For 9 films that contain hafnium, the table gives the work function and density of states near the Fermi level as calculated with r2SCAN. The calculations were run in GPAW 26.7.0. The crystal structures used here were relaxed beforehand with PBE.

| crystal | crystal structure | film | work function (eV) | DOS within 0.2 eV of the Fermi level (states/eV per atom) |
|---|---|---|---|---|
| HfTa2C3(10-10) | P-3m1 | 5.5 Å | 4.6 | 0.429 |
| HfWO4(100) | Cmmm | 10.2 Å | 4.7 | 0.433 |
| HfN(001) | rock salt | 9.1 Å | 2.3 | 0.449 |
| HfNi4Si2Ge(001) | – | 12 Å, Hf at the surface | 3.4 | 0.467 |
| HfPtGe2(100) | Pmn2_1 | 7.7 Å | 4.4 | 0.585 |
| HfTi2C3(10-10) | P-3m1 | 5.5 Å | 4.3 | 0.686 |
| Hf3NbN4(100) | C2/m | 5.2 Å | 4.3 | 0.714 |
| HfCo2Si2(100) | I4/mmm | 9.3 Å | 4.6 | 0.815 |
| HfRh3(111) | Cu3Au type | 9.1 Å | 4.6 | 0.940 |

In this table, the density of states near the Fermi level and the work function show no clear relation to each other.